# Calculated values of band gaps for crystals of space group Pm that contain gallium

The following table reports calculated band gaps for 17 crystals of space group Pm that contain gallium, obtained with LDA in CP2K. The structures entering the calculations were taken from an earlier relaxation with PBEsol. The mean atomic mass is included for reference and is fixed by the formula, independent of the calculations.

```
crystal       mean atomic mass (u)  band gap (eV)
Al2GaIn                       59.6          0.000
Ga3AlN4                       36.5          2.404
AlGa3SbAsP2                   61.8          0.338
AlGa6InN8                     42.0          1.494
AlGa2AsN4                     37.2          0.319
Al2Ga4Sb2PN3                  54.1          0.000
Al2Ga2AsP3                    45.2          1.224
Zn2AlGa2InO8                  38.6          1.424
Al2GaInN4                     36.8          1.621
AlGa2SbN4                     43.0          0.000
Al6GaInN8                     28.7          2.567
AlGa                          48.4          0.000
Al4GaIn3                      65.3          0.000
YAlGa2N4                      38.9          1.641
Al3Ga3In2N8                   39.5          1.171
Al4Ga3In                      54.0          0.000
AlGaIn2Sb4                   101.7          0.000
```

Although the mean atomic mass is almost identical for Ga3AlN4 (36.5 u) and AlGa2AsN4 (37.2 u), the band gap differs markedly, at 2.404 eV and 0.319 eV, respectively. The mean atomic mass and the band gap are inversely correlated: where the mean atomic mass is higher, the band gap is usually smaller. This trend is not without exceptions. AlGa3SbAsP2 has a higher mean atomic mass than AlGa2SbN4 (61.8 u against 43.0 u), yet its band gap is larger (0.338 eV against 0.000 eV). A similar inversion also appears for AlGa6InN8 relative to AlGa2AsN4: its mean atomic mass is higher (42.0 u against 37.2 u), while its band gap of 1.494 eV is larger than the value of 0.319 eV obtained for AlGa2AsN4. For the 4 crystals that contain antimony, we obtain a mean band gap of 0.085 eV, while the rest average 1.067 eV.